## Crystals of three elements: longitudinal speed of sound and Debye temperature

Here are 6 crystals of three elements, and for each one we've got the longitudinal speed of sound and Debye temperature, computed with PET-OMat-S using UPET 0.3.1.

| crystal | longitudinal speed of sound (km/s) | elastic Debye temperature (K) |
|---|---|---|
| CdCu2O3 (P6_3mc) | 4.637 | 220.5 |
| NbW2Mo (Pmmm) | 5.283 | 353.9 |
| Ta3NbP4 (C2) | 5.982 | 444.8 |
| La2Sn5Pb (Pmmm) | 3.339 | 201.6 |
| HfSi4C5 (R3m) | 7.799 | 634.1 |
| CoNiPt2 (R-3m) | 4.584 | 341.9 |

The range of Debye temperature runs from 201.6 K for La2Sn5Pb up to 634.1 K for HfSi4C5. There's a general trend here: the higher the longitudinal speed of sound, the higher the Debye temperature, more or less. It doesn't hold for CdCu2O3 compared with CoNiPt2. Its longitudinal speed of sound is higher (4.637 km/s against 4.584 km/s), yet its Debye temperature, at 220.5 K, is lower than that of CoNiPt2, at 341.9 K.